### A survey of density of states near the Fermi level and formation energy in crystals that contain chlorine

Here we compare 11 crystals that contain chlorine in terms of their density of states near the Fermi level and formation energy. The values were computed with rev-vdW-DF2, using VASP.

\begin{tabular}{lrr}
\hline
crystal & DOS within 0.2 eV of the Fermi level (states/eV per atom) & formation energy (eV/atom) \\
\hline
CrWP2Cl2 (P-6m2) & 0.83 & -0.045 \\
Fe2PCl (P4mm) & 0.67 & -0.139 \\
CrWSb2Cl2 (P-6m2) & 0.88 & -0.162 \\
CrAsCl (P3m1) & 1.28 & -0.291 \\
CdSnPCl (P3m1) & 0.19 & -0.224 \\
WSbCl (P-6m2) & 0.77 & 0.168 \\
GaInBiCl (P3m1) & 0.34 & -0.281 \\
HgCl2 (fluorite) & 0.23 & -0.493 \\
CdPbPCl (P3m1) & 0.26 & -0.211 \\
CdGePCl (P3m1) & 0.25 & -0.063 \\
CrFeCl4 (Cm) & 0.60 & -0.920 \\
\hline
\end{tabular}

Knowing the formation energy of a crystal here tells us little about its density of states near the Fermi level, since the two do not appear to be related in any clear way.